## Results for crystals that contain oxygen: maximum zone-centre phonon frequency without LO shift and Young's modulus

Calculations with CHGNet 0.3.0 in the chgnet package gave the maximum zone-centre phonon frequency without LO shift and Young's modulus of the 10 crystals that contain oxygen listed here.

| crystal | max. phonon at Γ, no LO shift (cm⁻¹) | Young's modulus (GPa) |
|---|---|---|
| SrSnO3 (cubic perovskite) | 594.71 | 180.49 |
| MnNi2O3 (P-3m1) | 381.85 | 123.45 |
| W3MoO12 (Cm) | 978.91 | 122.29 |
| TaSbO5 (I4mm) | 941.11 | 121.55 |
| PbZrO3 (cubic perovskite) | 440.42 | 114.61 |
| Hf2TiMoO8 (P2) | 698.54 | 89.93 |
| HfVO4 (Pmn2_1) | 588.15 | 83.06 |
| NiCuO4 (Imma) | 557.69 | 78.62 |
| Hf2TiNbO8 (Cm) | 728.92 | 76.96 |
| Ba4FeNiO8 (Pc) | 581.99 | 42.17 |

No clear relation between Young's modulus and maximum zone-centre phonon frequency without LO shift was seen in this table. Averaged over the 3 crystals that contain nickel, the maximum zone-centre phonon frequency without LO shift was 507.18 cm⁻¹. For the remaining crystals the mean was 710.11 cm⁻¹.